Below are 6 point defects in crystals that contain silicon with their outward shift of the neighbours and maximum shift of a host atom. The values come from calculations with Tersoff, run in LAMMPS 22 Jul 2025.

```
crystal  crystal structure                                                       defect  mean outward shift of neighbours (Å)  max. shift of a host atom (Å)
SiGe2                 P3m1                   Si vacancy (site 4 of 4), cell of 47 atoms                                 -0.59                            2.5
Si3C                  R-3m                  Si vacancy (next to 4 Si), cell of 31 atoms                                 -0.25                            0.4
SiC                    R3m                    C vacancy (site 5 of 5), cell of 69 atoms                                 -0.19                            0.2
SiGe                  P3m1  Si-on-Ge antisite (next to 3 Ge and 1 Si), cell of 32 atoms                                 -0.03                            0.0
Si2Ge                I-4m2           Ge-on-Si antisite (next to 4 Si), cell of 30 atoms                                  0.03                            0.0
SiGe3                P-4m2                                 Si vacancy, cell of 31 atoms                                  0.14                            0.1
```

The outward shift of the neighbours and the maximum shift of a host atom tend to move in opposite directions. A larger outward shift of the neighbours mostly goes with a smaller maximum shift of a host atom. The tendency does not hold for the Si vacancy in SiGe3 and the Si-on-Ge antisite in SiGe. The outward shift of the neighbours of the Si vacancy in SiGe3 is larger (0.14 Å, against -0.03 Å for the Si-on-Ge antisite in SiGe). Its maximum shift of a host atom is larger (0.1 Å, against 0.0 Å).